Calculated work function and density of states near the Fermi level of sheets that contain sulfur

In this table you will find 9 sheets that contain sulfur. I computed their work function and density of states near the Fermi level with optB88-vdW, running VASP. The geometries used here come from an earlier relaxation with PBE+D3(BJ), which is a different method.

```
crystal           form  work function (eV)  DOS within 0.2 eV of the Fermi level (states/eV per atom)
VMoS4         2 layers                6.21                                                       0.56
NbWS4     single layer                6.14                                                       0.50
HfVS4     single layer                6.05                                                       0.47
Nb2CS2        2 layers                5.81                                                       0.27
TiSeS         2 layers                5.64                                                       0.24
HfNbS4        2 layers                5.61                                                       0.42
HfNb3S8       2 layers                5.61                                                       0.46
NbS2      single layer                5.53                                                       0.61
WMoTe2S2  single layer                5.02                                                       0.35
```

If we sort the table by work function, WMoTe2S2 comes at one end with 5.02 eV and VMoS4 at the other with 6.21 eV. Knowing the work function of a crystal in this table tells us little about its density of states near the Fermi level. A near match in work function, 5.64 eV for TiSeS and 5.61 eV for HfNbS4, does not carry over to the density of states near the Fermi level, which is 0.24 states/eV per atom and 0.42 states/eV per atom.